### Calculated mean nearest-neighbour distance and longitudinal speed of sound for crystals of space group Cmcm

We calculated the mean nearest-neighbour distance and longitudinal speed of sound of 7 crystals of space group Cmcm with PBEsol, using GPAW. The results are shown in the table below.

| crystal | mean nearest-neighbour distance (Å) | longitudinal speed of sound (km/s) |
|---|---|---|
| BiCN2F | 1.68 | 4.34 |
| Al3Sb2As | 2.69 | 4.43 |
| K2AgAs | 2.95 | 3.23 |
| K2AuAs | 2.92 | 2.74 |
| CuAgS | 2.30 | 3.46 |
| CsSrCl3 | 2.97 | 2.99 |
| K2NiAs2 | 2.71 | 3.33 |

Among these crystals, the mean nearest-neighbour distance is largest for CsSrCl3, where it reaches 2.97 Å. It is smallest for BiCN2F, at 1.68 Å. As a rule, crystals with a larger mean nearest-neighbour distance have a lower longitudinal speed of sound, though the rule does not hold in every case. Al3Sb2As does not follow this pattern. Its mean nearest-neighbour distance of 2.69 Å is larger than the 1.68 Å of BiCN2F, yet its longitudinal speed of sound, 4.43 km/s, is higher than that of BiCN2F (4.34 km/s). For Al3Sb2As the mean nearest-neighbour distance is 2.69 Å, and for K2NiAs2 it is 2.71 Å, which is very close. The longitudinal speed of sound of the two is not close at all: 4.43 km/s compared with 3.33 km/s.